### Table of lattice parameter a and formation energy for a set of crystals of space group P4/nmm that contain fluorine

Using GPAW with LDA, we computed the lattice parameter a and formation energy for a set of 6 crystals of space group P4/nmm that contain fluorine, listed in the table that follows. Unlike the other columns, the mean atomic mass is taken straight from the formula.

| crystal | a (Å) | mean atomic mass (u) | formation energy (eV/atom) |
|---|---|---|---|
| SrZnAsF | 4.02 | 61.73 | -2.01 |
| BaZnAsF | 4.15 | 74.16 | -1.98 |
| BaCdPF | 4.25 | 74.93 | -1.93 |
| BaCdAsF | 4.33 | 85.92 | -1.95 |
| BaZnSbF | 4.36 | 85.87 | -1.88 |
| BaCdSbF | 4.51 | 97.62 | -1.90 |

As a rule, though not without exceptions, a crystal with a larger lattice parameter a in this table also has a higher mean atomic mass. Not every crystal fits, though. BaZnSbF has a lattice parameter a of 4.36 Å against 4.33 Å for BaCdAsF, but its mean atomic mass, at 85.87 u, is lower than the 85.92 u of BaCdAsF. BaCdSbF stands out with the largest lattice parameter a in the table (4.51 Å), and SrZnAsF has the smallest lattice parameter a (4.02 Å).